### Crystals that contain germanium: band gap and effective hole mass

For 13 crystals that contain germanium, the table gives band gap and effective hole mass. The values come from LDA (VWN) calculations that I run in FLEUR. For the structures, I rely on relaxations done with rev-vdW-DF2 before the present calculations. Unlike the other columns, the mean atomic mass follows directly from the formula.

```
crystal    structure  mean atomic mass (u)  band gap (eV)  hole mass (mₑ)
MgGeO2          P4mm                 32.23          1.446             1.7
GeSnO2        P4/nmm                 55.83          0.869             1.1
Ge4SeS3           Pm                 58.21          0.896             0.5
GeSnS2        Pmn2_1                 63.86          0.689             0.3
Lu2Ge2O5       P-3m1                 63.91          0.648             1.8
Sc2Ge2Se5      P-3m1                 70.00          0.718             0.8
Ge4TeSeS2         Pm                 70.15          0.526             0.3
Ge2TeS           R3m                 76.23          0.510             0.2
Ge3SnSe4          Pm                 81.56          0.536             0.4
GeSnTeS          R3m                 87.75          0.329             0.2
Sc4GeTe7       P-3m1                 95.47          0.345             0.4
GeSnTeSe      P2_1/m                 99.48          0.393             0.4
Ge3PbTe3S         Pm                104.99          0.337             0.8
```

On the whole, the band gap falls as the mean atomic mass rises: where the mean atomic mass is higher, the band gap tends to be smaller. Against this tendency, GeSnTeSe has a higher mean atomic mass than GeSnTeS (99.48 u against 87.75 u) and yet a larger band gap (0.393 eV against 0.329 eV).